# Computed formation energy and band gap for crystals of space group P2_1 that contain tin

The following table summarizes the formation energy and band gap calculated for 8 crystals of space group P2_1 that contain tin, where every calculation used PBEsol in GPAW.

| crystal | formation energy (eV/atom) | band gap (eV) |
|---|---|---|
| Sn2PN3 | 0.307 | 0.00 |
| Ge5Sn | 0.105 | 0.16 |
| CuAgPdSn | -0.204 | 0.00 |
| Ru2SiSn | -0.288 | 0.00 |
| HfSnS4 | -0.892 | 0.78 |
| SnCO4 | -1.297 | 1.76 |
| BaSrSn2O4 | -2.064 | 1.60 |
| ZrHfSn2O8 | -2.596 | 2.64 |

- Of all entries, Sn2PN3 shows the highest formation energy, 0.307 eV/atom, and ZrHfSn2O8 the lowest, -2.596 eV/atom.
- The formation energy tends to decrease as the band gap increases, so that crystals whose band gap is larger mostly show a lower formation energy.
- This trend does not hold for every pair, however. Of Ge5Sn and Ru2SiSn, Ge5Sn has the larger band gap (0.16 eV against 0.00 eV), yet its formation energy (0.105 eV/atom) is higher than that of Ru2SiSn (-0.288 eV/atom).
- Averaged over the 3 crystals that contain oxygen, the formation energy is -1.986 eV/atom, compared with -0.194 eV/atom for the others.